I used VASP 6.6.1 with BEEF-vdW to calculate the maximum gap near the Fermi level and maximum atomic spin moment of 11 point defects in crystals that contain oxygen. The table collects the results. The structures used here were relaxed beforehand with r2SCAN.

| crystal | crystal structure | defect | max. gap near the Fermi level (eV) | max. spin moment of an atom (μB) |
|---|---|---|---|---|
| SrHfO3 | I4/mcm | Na-doped, cell of 30 atoms | 4.248 | 0.077 |
| Ba2CuO2F | R-3m | Mg-doped, cell of 42 atoms | 1.479 | 0.046 |
| ZnAlNO | Pmc2_1 | As-doped, cell of 32 atoms | 0.718 | 0.280 |
| Ca2Sn3O8 | C2/m | Ga-doped, cell of 26 atoms | 2.788 | 0.147 |
| YGaO3 | Pnma | Zn-doped, cell of 40 atoms | 3.815 | 0.153 |
| ScTaO4 | P2/c | Hf-doped, cell of 24 atoms | 4.086 | 0.121 |
| InGaZnO4 | R3m | Ca-doped, cell of 28 atoms | 1.738 | 0.072 |
| Ta2VO6 | P4_2/mnm | Bi-doped, cell of 36 atoms | 0.361 | 2.181 |
| BaCu2O2 | I4_1/amd | P-doped, cell of 30 atoms | 1.114 | 0.200 |
| In2Si2O7 | C2/m | As-doped, cell of 44 atoms | 0.796 | 0.350 |
| Cd2SnO4 | Pbam | Al-doped, cell of 28 atoms | 0.841 | 0.153 |

In most pairs of crystals, the one with the larger maximum atomic spin moment has the smaller maximum gap near the Fermi level. The tendency does not hold for Zn-doped YGaO3 and Mg-doped Ba2CuO2F. The maximum atomic spin moment of Zn-doped YGaO3 is larger (0.153 μB against 0.046 μB), but its maximum gap near the Fermi level (3.815 eV) is larger than that of Mg-doped Ba2CuO2F (1.479 eV). In this table the largest maximum gap near the Fermi level belongs to Na-doped SrHfO3, with 4.248 eV, and the smallest maximum gap near the Fermi level to Bi-doped Ta2VO6, with 0.361 eV.